## Films with (11-20) faces: ionisation energy, band gap and electron affinity

The table below lists the ionisation energy, band gap and electron affinity of 9 films with (11-20) faces, all calculated with LDA in Quantum ESPRESSO 7.5.

```
crystal            crystal structure             film  ionisation energy (eV)  band gap (eV)  electron affinity (eV)
YScAlN3(11-20)                  P3m1            6.3 Å                    3.64          1.303                     2.3
RbScO2(11-20)                   R-3m            8.0 Å                    3.73          2.367                     1.4
NaYAsBr(11-20)                   R3m           16.5 Å                    4.42          1.459                     3.0
SnC(11-20)                  wurtzite  5.3 Å, H-capped                    5.17          2.909                     2.3
AlGa4As3P2(11-20)                R3m            7.8 Å                    5.34          0.952                     4.4
GaBP2(11-20)                     R3m            7.0 Å                    5.57          0.704                     4.9
Hg2AsI(11-20)                    R3m            6.7 Å                    5.65          1.423                     4.2
Al3GaAsP3(11-20)                 R3m            7.8 Å                    5.71          1.159                     4.6
GaAlN2(11-20)                   P3m1            9.4 Å                    6.07          2.411                     3.7
```

GaBP2(11-20) has the largest electron affinity in the table, 4.9 eV, while RbScO2(11-20) has the smallest, 1.4 eV. Where the band gap is larger, the electron affinity tends to be smaller. With a band gap of 2.411 eV, GaAlN2(11-20) outranks YScAlN3(11-20) at 1.303 eV. Its electron affinity, however, comes out larger: 3.7 eV for GaAlN2(11-20) against 2.3 eV for YScAlN3(11-20). Split the table in two: 3 crystals contain phosphorus and average an electron affinity of 4.6 eV, and the remaining ones average 2.8 eV.